**Calculated formation energy and volume per atom for a set of crystals of three elements**

Below are MACE-MPA-0 values of formation energy and volume per atom for 15 crystals of three elements, obtained with MACE. The column of mean atomic mass follows directly from each formula.

| crystal | structure | mean atomic mass (u) | formation energy (eV/atom) | volume per atom (Å³) |
|---|---|---|---|---|
| Al3InP4 | P-4m2 | 40.0 | -0.52 | 22.06 |
| ScAuGe | half-Heusler | 104.9 | -0.67 | 20.55 |
| ZnSiP2 | P3m1 | 38.9 | -0.21 | 19.65 |
| TaSbO | P2_1/c | 106.2 | -1.08 | 18.16 |
| ScInCu2 | Heusler | 71.7 | -0.32 | 16.68 |
| Ca3ZnO4 | Imm2 | 31.2 | -2.60 | 15.68 |
| TiZnPd2 | P4/mmm | 81.5 | -0.58 | 15.10 |
| Ti6Si2B | P-62m | 39.4 | -0.66 | 14.62 |
| CrFeAs2 | Pmc2_1 | 64.4 | -0.18 | 14.29 |
| Ti2CrSi6 | C222 | 35.1 | -0.48 | 13.25 |
| RuPbO4 | Cmmm | 62.0 | -1.02 | 13.16 |
| Co4CuSi7 | P-43m | 41.3 | -0.38 | 12.98 |
| Cr6CdGe | Pm-3 | 62.1 | 0.25 | 12.88 |
| TiAl2Co3 | Pmma | 46.4 | -0.57 | 12.13 |
| HfTi2N3 | P2/m | 52.7 | -1.78 | 10.37 |

Among these crystals, Al3InP4 shows the largest volume per atom and HfTi2N3 the smallest, with 22.06 Å³ and 10.37 Å³. Across the table, the volume per atom gives little indication of the mean atomic mass. The 5 crystals that contain titanium have a mean volume per atom of 13.09 Å³, against 16.61 Å³ for the rest.